## Table of volume per atom and Fermi velocity for crystals of space group P6_3/mmc

For 8 crystals of space group P6_3/mmc, the volume per atom and Fermi velocity were calculated with PBEsol in VASP 6.6.1 and are given in the table. Values of the mean atomic mass derive from the formula rather than from the calculations.

| crystal | volume per atom (Å³) | mean atomic mass (u) | mean Fermi velocity (×10⁵ m/s) |
|---|---|---|---|
| AlAs | 21.892 | 51 | 4.60 |
| TaGa | 21.502 | 125 | 3.81 |
| NiSb | 20.433 | 90 | 5.56 |
| MnAs | 18.729 | 65 | 3.34 |
| NbS | 18.353 | 62 | 3.69 |
| FeAs | 16.491 | 65 | 2.41 |
| Pt | 15.058 | 195 | 3.36 |
| Ni | 10.380 | 59 | 2.08 |

Where the Fermi velocity is higher, the volume per atom is usually larger too. This does not hold for NiSb and AlAs. The Fermi velocity of NiSb is higher, 5.56 ×10⁵ m/s against 4.60 ×10⁵ m/s, while its volume per atom is smaller, 20.433 Å³ against 21.892 Å³. A Fermi velocity of 5.56 ×10⁵ m/s is calculated for NiSb, the highest value in the table. The lowest, 2.08 ×10⁵ m/s, belongs to Ni.